Crystals that contain strontium and their calculated volume per atom, density of states near the Fermi level and formation energy

Below are the volume per atom, density of states near the Fermi level and formation energy of 16 crystals that contain strontium. They were calculated with r2SCAN. The program was VASP.

| crystal | structure | volume per atom (Å³) | DOS within 0.2 eV of the Fermi level (states/eV per atom) | formation energy (eV/atom) |
|---|---|---|---|---|
| Sr2TlAsCl2 | P-6m2 | 32.2 | 0.638 | −1.604 |
| Na4SrCO | P-6m2 | 20.8 | 0.261 | 0.046 |
| SrNbAl2O6 | I-42m | 10.0 | 0.373 | −2.962 |
| SrNb2C2 | P2/m | 17.6 | 0.461 | −0.033 |
| SrPdS2O | Cmcm | 18.7 | 0.423 | −1.152 |
| BaSr4 | R-3m | 58.4 | 1.312 | 0.011 |
| Sr2CoWO6 | Fm-3m | 12.4 | 0.454 | −2.622 |
| SrHfSb2 | R-3m | 30.1 | 0.172 | −0.918 |
| SrPd2SbAs | I4mm | 21.8 | 0.380 | −0.824 |
| SrAuSi3 | I4mm | 19.4 | 0.228 | −0.375 |
| Cs3Sr | Cu3Au type | 98.0 | 1.211 | 0.139 |
| Sr2LaTiO6 | Fm-3m | 15.3 | 0.762 | −3.045 |
| Sr2HfNbO6 | P4/mmm | 13.5 | 0.243 | −3.408 |
| SrSnBi2 | I4/mmm | 31.5 | 0.543 | −0.380 |
| Sr2Tl2PN | Pmmm | 28.1 | 0.458 | −0.180 |
| CsSr4 | R-3m | 63.1 | 1.347 | 0.074 |

Among these crystals, the volume per atom is largest for Cs3Sr (98.0 Å³). It is smallest for SrNbAl2O6 (10.0 Å³). The table shows a tendency. The volume per atom mostly grows with the formation energy. SrNb2C2 and Sr2TlAsCl2 go against this tendency. The formation energy of SrNb2C2 is higher, at −0.033 eV/atom against −1.604 eV/atom. Yet its volume per atom is smaller, at 17.6 Å³ against 32.2 Å³.